Change in volume per atom and distance to the site's neighbours computed for a set of point defects in crystals that contain molybdenum

This table records the change in volume per atom and distance to the site's neighbours obtained for 14 point defects in crystals that contain molybdenum. All values were calculated with PET-MAD-S 1.6 in UPET 0.3.1.

```
crystal    crystal structure                                                                defect  change in volume (%)  mean distance to neighbours (Å)
MoSiC2                P6_3mc                                                              12.5% Nb                  0.72                            2.092
Mo5Si3                I4/mcm                                                              16.7% In                  4.49                            2.691
WMoN2               P6_3/mmc                                                               6.25% O                  0.32                            2.252
TaMoC2                 P-6m2                                                                25% Nb                  0.09                            2.290
MoBi6O12                 R-3                                                               4.17% S                  6.46                            2.637
TaWMo2N4                P3m1                                                               6.25% B                  0.93                            2.189
MoP                  WC type  As-doped, −0.8% biaxial strain in the (0001) plane, cell of 36 atoms                  0.41                            2.505
Mo3B                    Cmcm                                             N-doped, cell of 24 atoms                 -0.72                            2.319
Mo3P2C                   R32                                                              8.33% Ta                  0.79                            2.410
Nb2MoCN2               P-6m2                                            In-doped, cell of 24 atoms                  1.74                            2.288
BaMoO3      cubic perovskite                                                                 25% K                 -1.83                            2.852
ZrMo2            cubic Laves                                                              12.5% Hf                 -0.60                            3.178
Ta2NbWMo2               Cmm2                                            Sn-doped, cell of 24 atoms                  0.54                            2.834
W3MoN4                 P-6m2                                             F-doped, cell of 24 atoms                  3.63                            2.414
```

Of all entries, the change in volume per atom of MoBi6O12 with 4.17% S was largest (6.46 %), and that of BaMoO3 with 25% K was smallest (-1.83 %). The change in volume per atom showed no clear dependence on distance to the site's neighbours across the table.